### Calculated mean nearest-neighbour distance and minimum optical phonon frequency for crystals that contain silicon

The table below lists mean nearest-neighbour distance and minimum optical phonon frequency for 13 crystals that contain silicon, all calculated with optB88-vdW in VASP.

| crystal | mean nearest-neighbour distance (Å) | min. optical phonon at Γ (cm⁻¹) |
|---|---|---|
| NiSi2 (fluorite) | 2.3664 | 284.2 |
| Mg2Si (antifluorite) | 2.7455 | 257.0 |
| MnAlCoSi (F-43m) | 2.4413 | 234.4 |
| TaNiSi (half-Heusler) | 2.4551 | 226.5 |
| SiS2 (CdI2 type) | 2.3273 | 225.4 |
| ZrPtSi (half-Heusler) | 2.6583 | 204.1 |
| MoSi2 (P6_222) | 2.5760 | 193.1 |
| SiO2 (I-42d) | 1.6271 | 157.7 |
| SiS2 (Ibam) | 2.1511 | 85.8 |
| Si3Ge (P-6m2) | 2.3864 | 67.2 |
| Si2Ge3Sn (Imm2) | 2.4682 | 61.7 |
| SiSn (wurtzite) | 2.6277 | 46.2 |
| AlSiPbH (P3m1) | 2.1068 | −35.6 |

The mean nearest-neighbour distance runs from 1.6271 Å for SiO2 up to 2.7455 Å for Mg2Si. We see no clear connection between minimum optical phonon frequency and mean nearest-neighbour distance for these crystals. In the phonon table below, any negative frequency is an imaginary frequency. Where one shows up, the structure isn't stable as it is.